We calculated the density and minimum optical phonon frequency of 15 crystals that contain tellurium with PBEsol, using GPAW, and the results are collected in the following table.

```
crystal,structure,density (g/cm³),min. optical phonon at Γ (cm⁻¹)
GaIn3Te4,I-42m,6.548,-33.50
Cd6TeSe3S2,P3m1,5.501,20.02
InAuTe2,P3m1,7.191,21.07
AlAuTe2,I-42d,6.746,24.23
CdHgTeSe,Pmm2,6.891,24.47
MgZnCd2Te4,P3m1,5.310,24.93
Li3GaPbTe4,P-43m,4.893,26.72
MgMnTe2,P3m1,4.361,33.98
Mg2TeSe,R3m,3.583,43.90
Ge2SnTe3,P3m1,6.466,54.17
PdPtTe2,P-3m1,10.931,57.15
Li2Ag2TeSe,P4mm,6.125,57.57
LiBiTe2,R-3m,6.872,64.51
Ca2MgTe3,P-3m1,4.596,66.71
YCuTe2,P3m1,6.273,70.04
```

- The minimum optical phonon frequency and the density appear to be unrelated in this table.
- The minimum optical phonon frequency of PdPtTe2 (57.15 cm⁻¹) is close to that of Li2Ag2TeSe (57.57 cm⁻¹), whereas the density is clearly different, 10.931 g/cm³ against 6.125 g/cm³.
- Separating the 4 crystals that contain magnesium from the others gives mean values of the density of 4.463 g/cm³ and 6.767 g/cm³, respectively.
- The highest density in the table is that of PdPtTe2, at 10.931 g/cm³, whereas Mg2TeSe, at 3.583 g/cm³, has the lowest.

As is customary, an imaginary phonon frequency is given in the table as a negative value, which signals that the structure is not stable in its present form.